# Results for net spin moment per atom, band gap and formation energy of crystals that contain scandium

Calculated values of the net spin moment per atom, band gap and formation energy are reported here for 8 crystals that contain scandium. All calculations were carried out in VASP 6.6.1 at the PBE level.

| crystal | net moment per atom (μB) | band gap (eV) | formation energy (eV/atom) |
|---|---|---|---|
| ScNbFe4 (P-6m2) | 0.97 | 0.0 | -0.19 |
| ScTaCo2 (P4/mmm) | 0.46 | 0.0 | -0.27 |
| GdScSi2 (Amm2) | 1.80 | 0.0 | -0.78 |
| Sc2MnBiO6 (R3) | 0.40 | 0.0 | -2.39 |
| Sc2NbCoO6 (C2/m) | 0.20 | 0.2 | -2.59 |
| Sc2TiAlO6 (R32) | 0.10 | 0.4 | -3.00 |
| La2ScTiO6 (R-3) | 0.10 | 0.0 | -3.36 |
| GdScO3 (P-3m1) | 1.40 | 2.8 | -3.37 |

Of all entries, ScNbFe4 has the highest formation energy, at -0.19 eV/atom, while GdScO3 has the lowest, at -3.37 eV/atom. A tendency is seen for the band gap to fall as the formation energy rises: a higher formation energy mostly goes with a smaller band gap. Against the trend, a higher formation energy is found for Sc2NbCoO6 than for La2ScTiO6 (-2.59 eV/atom and -3.36 eV/atom), whereas the band gap of Sc2NbCoO6 is larger: 0.2 eV, compared with 0.0 eV. The formation energy is nearly the same for La2ScTiO6 (-3.36 eV/atom) and GdScO3 (-3.37 eV/atom), but the band gap differs clearly: 0.0 eV against 2.8 eV.

It is known that band gaps from PBE are usually smaller than those measured.